Calculations with SevenNet-0 in SevenNet provided the defect formation energy, outward shift of the neighbours and maximum shift of a host atom of 16 germanium vacancies, which are presented in the following table.

<table>
<tr><th>crystal</th><th>crystal structure</th><th>defect</th><th>defect formation energy (eV)</th><th>mean outward shift of neighbours (Å)</th><th>max. shift of a host atom (Å)</th></tr>
<tr><td>Si3Ge4</td><td>R3m</td><td>Ge vacancy (site 1 of 8), cell of 41 atoms</td><td>1.6</td><td>-0.64</td><td>2.2</td></tr>
<tr><td>Si3Ge2SnC2</td><td>P3m1</td><td>Ge vacancy (site 2 of 2), cell of 31 atoms</td><td>0.4</td><td>-0.38</td><td>0.5</td></tr>
<tr><td>SiGe3Sn2</td><td>P3m1</td><td>Ge vacancy (next to 1 Ge and 3 Sn), cell of 23 atoms</td><td>0.5</td><td>-0.38</td><td>0.4</td></tr>
<tr><td>Ge</td><td>diamond</td><td>Ge vacancy, cell of 31 atoms</td><td>1.0</td><td>-0.34</td><td>0.3</td></tr>
<tr><td>Si7Ge3</td><td>R3m</td><td>Ge vacancy (site 3 of 3), cell of 29 atoms</td><td>2.4</td><td>-0.32</td><td>0.4</td></tr>
<tr><td>SiGe3</td><td>P3m1</td><td>Ge vacancy (site 4 of 9), cell of 35 atoms</td><td>1.4</td><td>-0.31</td><td>0.3</td></tr>
<tr><td>Si5Ge2</td><td>R-3m</td><td>Ge vacancy (next to 1 Ge and 3 Si), cell of 41 atoms</td><td>2.1</td><td>-0.29</td><td>0.4</td></tr>
<tr><td>Si3Ge2</td><td>C2/m</td><td>Ge vacancy (next to 1 Ge and 3 Si), cell of 29 atoms</td><td>2.3</td><td>-0.25</td><td>0.3</td></tr>
<tr><td>Si7Ge</td><td>R3m</td><td>Ge vacancy, cell of 31 atoms</td><td>2.3</td><td>-0.24</td><td>0.3</td></tr>
<tr><td>Si7Ge5</td><td>Cm</td><td>Ge vacancy (site 2 of 5), cell of 23 atoms</td><td>2.1</td><td>-0.22</td><td>0.3</td></tr>
<tr><td>Mg4SiGe</td><td>P4/mmm</td><td>Ge vacancy, cell of 23 atoms</td><td>2.0</td><td>-0.04</td><td>0.0</td></tr>
<tr><td>NiPdSiGe</td><td>P2_1/m</td><td>Ge vacancy, cell of 31 atoms</td><td>1.2</td><td>-0.03</td><td>0.3</td></tr>
<tr><td>Si2GeN4</td><td>Pm</td><td>Ge vacancy (site 1 of 2), cell of 27 atoms</td><td>8.4</td><td>-0.02</td><td>0.2</td></tr>
<tr><td>Ge2SiN4</td><td>Pm</td><td>Ge vacancy (site 1 of 4), cell of 41 atoms</td><td>8.5</td><td>0.00</td><td>0.2</td></tr>
<tr><td>GeO2</td><td>P4_2/mnm</td><td>Ge vacancy, cell of 23 atoms</td><td>6.5</td><td>0.08</td><td>0.1</td></tr>
<tr><td>ZrHfGe2O8</td><td>P422</td><td>Ge vacancy, cell of 23 atoms</td><td>10.6</td><td>0.18</td><td>0.2</td></tr>
</table>

For most pairs of crystals in the table, the one with the larger maximum shift of a host atom has the smaller outward shift of the neighbours. An exception is the Ge vacancy in Si5Ge2. Its maximum shift of a host atom (0.4 Å) is larger than that of the Ge vacancy in Ge (0.3 Å), yet its outward shift of the neighbours, -0.29 Å, is larger than the -0.34 Å of the Ge vacancy in Ge. The defects considered carry no charge. Their energies are stated for atoms exchanged with the pure elements.